**Calculated elastic constant C33, shear modulus and Drude plasma energy for crystals of space group P-6m2**

This page collects the elastic constant C33, shear modulus and Drude plasma energy of 7 crystals of space group P-6m2, as calculated with PBEsol in the unnamed code.

```
crystal	C33 (GPa)	shear modulus (GPa)	Drude plasma energy (eV)
NbRuGe	392.40	93	5.522
Ta2P3	437.36	86	3.166
Sr2NiCuSb2	73.77	32	3.193
Nb2P3	432.02	84	3.064
Mo2SbP	375.82	104	4.961
NiAg3	221.29	45	5.975
TiAl2Ag	231.41	65	3.744
```

The elastic constant C33 is highest for Ta2P3 and lowest for Sr2NiCuSb2, at 437.36 GPa and 73.77 GPa respectively. There is a general tendency here: where the elastic constant C33 is higher, the shear modulus is usually higher as well.

This does not hold for Ta2P3 and Mo2SbP. The elastic constant C33 of Ta2P3 is higher (437.36 GPa against 375.82 GPa), but its shear modulus of 86 GPa is lower than the 104 GPa of Mo2SbP. Taking only the 3 crystals that contain phosphorus, the mean elastic constant C33 is 415.07 GPa. For the others it is 229.72 GPa.